Every value in the table below is a calculated one: the unnamed code was used with PBEsol to obtain the distance to the site's neighbours and density of states near the Fermi level of 15 vanadium-doped crystals.

| crystal | crystal structure | defect | mean distance to neighbours (Å) | DOS within 0.4 eV of the Fermi level (states/eV per atom) |
|---|---|---|---|---|
| W | Pm-3n | V-doped, cell of 32 atoms | 2.786 | 0.439 |
| Ti3Mn8Al | P3m1 | V-doped, cell of 36 atoms | 2.744 | 1.148 |
| Ti5Ge3O | P6_3/mcm | V-doped, cell of 36 atoms | 2.565 | 0.559 |
| Cu | fcc | V-doped, cell of 27 atoms | 2.541 | 0.424 |
| Ta2Ni3 | P4/nmm | V-doped, cell of 40 atoms | 2.512 | 0.546 |
| TaCo3Ni3Mo | Amm2 | V-doped, cell of 32 atoms | 2.499 | 0.814 |
| TaMo3Se8 | – | V-doped, sheet, cell of 36 atoms | 2.466 | 0.461 |
| NbB2 | P6/mmm | V-doped, cell of 54 atoms | 2.392 | 0.348 |
| Hf2TiC3 | Cmmm | V-doped, cell of 24 atoms | 2.213 | 0.201 |
| ZrHfTiN3 | P3m1 | V-doped, cell of 24 atoms | 2.180 | 0.376 |
| TiTaNb2C4 | P4mm | V-doped, cell of 32 atoms | 2.159 | 0.342 |
| Hf2Ti3CN4 | R-3m | V-doped, cell of 40 atoms | 2.130 | 0.365 |
| Ti2NbN3 | I4/mmm | V-doped, cell of 30 atoms | 2.092 | 0.440 |
| Ti3NbO8 | Cmmm | V-doped, cell of 24 atoms | 1.974 | 0.358 |
| ReO3 | P6_322 | V-doped, +1.5% biaxial strain in the (0001) plane, cell of 24 atoms | 1.888 | 0.264 |

- Of all the crystals in the table, V-doped Ti3Mn8Al has the highest density of states near the Fermi level, at 1.148 states/eV per atom, and V-doped Hf2TiC3 the lowest density of states near the Fermi level, at 0.201 states/eV per atom.
- The density of states near the Fermi level follows the distance to the site's neighbours fairly well here. In most pairs of crystals, the one with the larger distance to the site's neighbours also has the higher density of states near the Fermi level.
- Not every pair follows this pattern. Compare V-doped W and V-doped TaCo3Ni3Mo: V-doped W has the larger distance to the site's neighbours, 2.786 Å to 2.499 Å, and still its density of states near the Fermi level, 0.439 states/eV per atom, is lower than the 0.814 states/eV per atom of V-doped TaCo3Ni3Mo.
- Another exception is found with V-doped NbB2 and V-doped Ti2NbN3. V-doped NbB2 has the larger distance to the site's neighbours of the two (2.392 Å against 2.092 Å), yet its density of states near the Fermi level is lower than that of V-doped Ti2NbN3 (0.348 states/eV per atom against 0.440 states/eV per atom).
- Taking the mean density of states near the Fermi level of the 3 crystals that contain carbon gives 0.303 states/eV per atom, and the same mean for all the others gives 0.515 states/eV per atom.